### Crystals that contain antimony: mean nearest-neighbour distance and density

Below are the mean nearest-neighbour distance and density of 16 crystals that contain antimony. They were calculated, not measured. The method was PBEsol, and the program was the unnamed code. The mean atomic mass is not a result of the calculations. It follows from the formula.

<table>
<tr><th>crystal</th><th>mean nearest-neighbour distance (Å)</th><th>density (g/cm³)</th><th>mean atomic mass (u)</th></tr>
<tr><td>TaSb2 (I4/mcm)</td><td>2.8837</td><td>10.91</td><td>141</td></tr>
<tr><td>Cu2Sb (P4/nmm)</td><td>2.5680</td><td>8.73</td><td>83</td></tr>
<tr><td>MnCuSb (half-Heusler)</td><td>2.5868</td><td>7.48</td><td>80</td></tr>
<tr><td>Lu3Sb5O12 (I-43m)</td><td>2.0271</td><td>7.36</td><td>66</td></tr>
<tr><td>Ge7SnSb4 (P2)</td><td>2.7612</td><td>6.90</td><td>93</td></tr>
<tr><td>Ge2BiSbTe5 (P1)</td><td>2.8560</td><td>6.70</td><td>124</td></tr>
<tr><td>InGeSbTe4 (I-4m2)</td><td>2.9523</td><td>6.46</td><td>117</td></tr>
<tr><td>Al2In4Sb2PN3 (Pm)</td><td>2.2278</td><td>5.64</td><td>69</td></tr>
<tr><td>AlGaIn3Sb5 (R3m)</td><td>2.7299</td><td>5.40</td><td>105</td></tr>
<tr><td>Al2InB3Sb5As (P1)</td><td>2.3094</td><td>5.32</td><td>74</td></tr>
<tr><td>AlGa2InSb4 (Pmm2)</td><td>2.6779</td><td>5.29</td><td>96</td></tr>
<tr><td>AlGa3Sb4 (Pm)</td><td>2.6446</td><td>5.24</td><td>90</td></tr>
<tr><td>GaInSbP (P3m1)</td><td>2.5501</td><td>5.19</td><td>84</td></tr>
<tr><td>Al3In2Sb5 (R3m)</td><td>2.6923</td><td>4.89</td><td>92</td></tr>
<tr><td>Al4Sb3As (Amm2)</td><td>2.5698</td><td>4.13</td><td>69</td></tr>
<tr><td>Al2SbP (P3m1)</td><td>2.4500</td><td>3.50</td><td>52</td></tr>
</table>

- Where the mean nearest-neighbour distance is larger, the mean atomic mass is mostly higher too.
- Compare MnCuSb with GaInSbP. MnCuSb has the larger mean nearest-neighbour distance of the two, 2.5868 Å against 2.5501 Å. Its mean atomic mass is still lower, 80 u against 84 u. This pair is an exception.
- The tendency also fails for Al2SbP relative to Al2In4Sb2PN3. Here Al2SbP is the crystal with the larger mean nearest-neighbour distance, 2.4500 Å as opposed to 2.2278 Å. Its mean atomic mass, however, is lower than that of Al2In4Sb2PN3, with 52 u as opposed to 69 u.